### Results for films with (110) faces: work function and density of states near the Fermi level

The table lists work function and density of states near the Fermi level for 8 films with (110) faces, calculated with PBEsol in CP2K 2026.2. Structures used here come from an earlier relaxation with PBE.

```
crystal,crystal structure,film,work function (eV),DOS within 0.2 eV of the Fermi level (states/eV per atom)
CoNiSi2(110),Pmc2_1,11.0 Å,4.64,0.49
AlNi(110),CsCl type,8.2 Å,4.98,0.51
W(110),–,"11 Å, W at the surface",4.89,0.69
TiZnNiCu(110),P4mm,6.5 Å,4.39,0.75
TaNbW3(110),I4mm,9.1 Å,4.75,0.77
ScHfRu2(110),P4/mmm,4.6 Å,4.32,1.06
IrRu(110),P4/mmm,9.6 Å,5.48,1.30
Pd(110),–,"12 Å, Pd at the surface",4.94,2.32
```

Within this set, density of states near the Fermi level does not follow work function in any clear way. The work function of AlNi(110) (4.98 eV) is close to that of Pd(110) (4.94 eV), while their densities of states near the Fermi level are 0.51 states/eV per atom and 2.32 states/eV per atom. Of the crystals listed, 3 contain nickel. Their mean density of states near the Fermi level is 0.58 states/eV per atom, against 1.23 states/eV per atom for the others.